### Calculated transverse speed of sound, estimated Vickers hardness and longitudinal speed of sound for crystals that contain aluminium

Using SevenNet with SevenNet-0+D3(BJ), the transverse speed of sound, estimated Vickers hardness and longitudinal speed of sound were calculated for 11 crystals that contain aluminium. The table shows the results. The mean atomic mass follows from the chemical formula alone and did not need any calculation.

```
crystal              transverse speed of sound (km/s)  estimated Vickers hardness (GPa)  mean atomic mass (u)  longitudinal speed of sound (km/s)
Al2AsP (P-4m2)                                   3.23                               4.9                  40.0                                6.50
AlGa4As5 (R3m)                                   2.37                               4.2                  68.0                                4.57
AlIn4P5 (R3m)                                    2.51                               4.2                  64.1                                4.88
AlGa4P5 (R3m)                                    2.68                               4.1                  46.1                                5.53
Al2Ga2SbAs3 (R3m)                                2.21                               3.4                  67.5                                4.42
Al3SbAs2 (P3m1)                                  2.38                               3.4                  58.8                                4.84
Al2SbAs (P-4m2)                                  2.33                               3.3                  62.7                                4.76
Al2SbAs (Pmm2)                                   2.31                               3.3                  62.7                                4.73
AlGaSbAs (P3m1)                                  2.03                               3.0                  73.3                                4.16
AlGa2InSbAs3 (P3m1)                              1.90                               2.8                  78.5                                3.93
Al2InSb3 (Imm2)                                  1.74                               2.2                  89.0                                3.82
```

Of all the crystals listed, Al2AsP has the highest estimated Vickers hardness (4.9 GPa) and Al2InSb3 the lowest (2.2 GPa). A higher estimated Vickers hardness mostly goes with a higher transverse speed of sound in this table. Compare Al2Ga2SbAs3 with Al2SbAs (P-4m2). The estimated Vickers hardness of Al2Ga2SbAs3 is higher (3.4 GPa against 3.3 GPa), while its transverse speed of sound is lower (2.21 km/s against 2.33 km/s). A mean estimated Vickers hardness of 3.1 GPa is found for the 7 crystals that contain antimony, and one of 4.3 GPa for the others.